## Calculated effective electron mass and volume per atom across crystals of space group P-43m

The table lists the effective electron mass and volume per atom of 11 crystals of space group P-43m, which we calculate with PBE in GPAW.

| crystal | electron mass (mₑ) | volume per atom (Å³) |
|---|---|---|
| Y4P2Se3 | 0.21 | 32.141 |
| Si5Sn3 | 0.17 | 25.802 |
| Li4Zn4AsP3 | 0.25 | 16.348 |
| Hf3SnC4 | 0.33 | 16.272 |
| Al4As3P | 0.31 | 22.886 |
| Li4Zn3CdAs4 | 0.03 | 18.579 |
| Na4Zn4AsP3 | 0.03 | 19.761 |
| GaAl3As4 | 0.14 | 23.683 |
| NbCu3S4 | 1.26 | 21.391 |
| K4SnS4 | 0.42 | 31.459 |
| Al4Sb3As | 0.17 | 28.341 |

Sorting by the volume per atom leaves the effective electron mass without any clear pattern. The volume per atom ranges from 16.272 Å³ for Hf3SnC4 to 32.141 Å³ for Y4P2Se3.